Tabulated volume per atom and density for crystals of space group I4/mmm

Collected below are the volume per atom and density of 7 crystals of space group I4/mmm, obtained from MACE-MPA-0 calculations carried out with MACE. As for the mean atomic mass, it follows from the formula alone and is not a product of the calculations.

| crystal | volume per atom (Å³) | density (g/cm³) | mean atomic mass (u) |
|---|---|---|---|
| Ce2Sb | 29.275 | 7.60 | 134.0 |
| Sr2ZnN2 | 19.407 | 4.60 | 53.7 |
| Fe2CoNi | 11.493 | 8.28 | 57.3 |
| Sc3Al2N5 | 10.491 | 4.10 | 25.9 |
| YNbSi4 | 18.830 | 4.32 | 49.0 |
| Y2CuS4 | 20.366 | 4.30 | 52.8 |
| LiCd2P2 | 20.735 | 4.70 | 58.7 |

A larger volume per atom generally goes along with a higher mean atomic mass in this table. The tendency is not without exceptions. Thus Y2CuS4 has a larger volume per atom than Fe2CoNi (20.366 Å³ against 11.493 Å³), yet its mean atomic mass is lower: 52.8 u compared with 57.3 u. The largest volume per atom in the table, 29.275 Å³, belongs to Ce2Sb, whereas Sc3Al2N5 has the smallest, 10.491 Å³.